# Calculated density, elastic constant C11 and bulk modulus for crystals that contain tellurium

The table lists density, elastic constant C11 and bulk modulus for 7 crystals that contain tellurium. All values were calculated with Stillinger-Weber in LAMMPS.

\begin{tabular}{lrrr}
\hline
crystal & density (g/cm³) & C11 (GPa) & bulk modulus (GPa) \\
\hline
ZnCd2Te3 (P3m1) & 5.8 & 80 & 47 \\
ZnCd2Te2Se (I-4m2) & 5.8 & 82 & 49 \\
Hg4TeSe2S (P3m1) & 8.1 & 73 & 51 \\
Cd4TeSe3 (P3m1) & 5.8 & 85 & 50 \\
Zn2Hg6Te6SeS (R3m) & 7.6 & 72 & 48 \\
CdHg2Te2Se (P3m1) & 7.4 & 71 & 45 \\
ZnCd3Te4 (P-43m) & 5.8 & 67 & 45 \\
\hline
\end{tabular}

Sorting by bulk modulus brings out a trend. A higher bulk modulus generally means a higher elastic constant C11. Against the trend, Hg4TeSe2S has a higher bulk modulus than ZnCd2Te2Se, 51 GPa against 49 GPa, and an elastic constant C11 that is lower, 73 GPa against 82 GPa.